Calculated elastic constant C33 and minimum direct gap for crystals of space group P3m1

The table lists elastic constant C33 and minimum direct gap for 12 crystals of space group P3m1. All values were calculated with r2SCAN in GPAW.

| crystal | C33 (GPa) | minimum direct gap (eV) |
|---|---|---|
| AlGa5As6 | 154.3 | 1.103 |
| AlIn2As3 | 124.9 | 0.696 |
| Al3Ga3As5P | 158.0 | 1.532 |
| ZnCdSe2 | 108.3 | 1.220 |
| Ga3SbP2 | 157.8 | 0.194 |
| ZnCdHgSe3 | 97.0 | 0.426 |
| Cd4TeSeS2 | 83.8 | 0.408 |
| Si5Sn | 179.6 | 0.700 |
| AlGa2SbP2 | 156.9 | 0.332 |
| Zn3HgSe4 | 119.8 | 0.724 |
| ZnCd2Te2Se | 82.5 | 0.859 |
| Zn2Cd2SeS3 | 125.7 | 1.213 |

Knowing the elastic constant C33 of a crystal in this table says little about its minimum direct gap.